### Calculated formation energy and minimum optical phonon frequency for a set of crystals that contain sulfur

Tabulated are calculated formation energy and minimum optical phonon frequency (PET-MAD-S 1.6, UPET) for 13 crystals that contain sulfur.

| crystal | structure | formation energy (eV/atom) | min. optical phonon at Γ (cm⁻¹) |
|---|---|---|---|
| In2CuAuS4 | I-4 | -0.527 | -41.6 |
| CuCSN | P6_3mc | 0.086 | 31.2 |
| Hg4TeS3 | Cm | -0.194 | 13.8 |
| Ta2CuAgS6 | Cmmm | -0.504 | -118.6 |
| In2CuSbS2 | I-4m2 | -0.425 | 34.6 |
| In4Te3S | Cmmm | -0.433 | -42.2 |
| CdHg3SeS3 | Amm2 | -0.369 | 17.4 |
| GeBi2Te2S2 | I-4m2 | -0.096 | -167.2 |
| Zn6Se5S | P3m1 | -0.886 | 33.5 |
| MgZn5Se3S3 | P3m1 | -1.041 | 33.3 |
| Ge3TeSeS | Cm | -0.116 | 68.6 |
| Li2Mg2CS | P4mm | -0.434 | -144.6 |
| PdPbS2 | Imma | -0.512 | 28.7 |

No clear trend links the formation energy to the minimum optical phonon frequency for these crystals.

In the phonon table, a negative frequency stands for an imaginary one, which shows that the structure is not stable in this form. Calculations of this kind cannot confirm that every crystal here can be made. Some exist only on paper.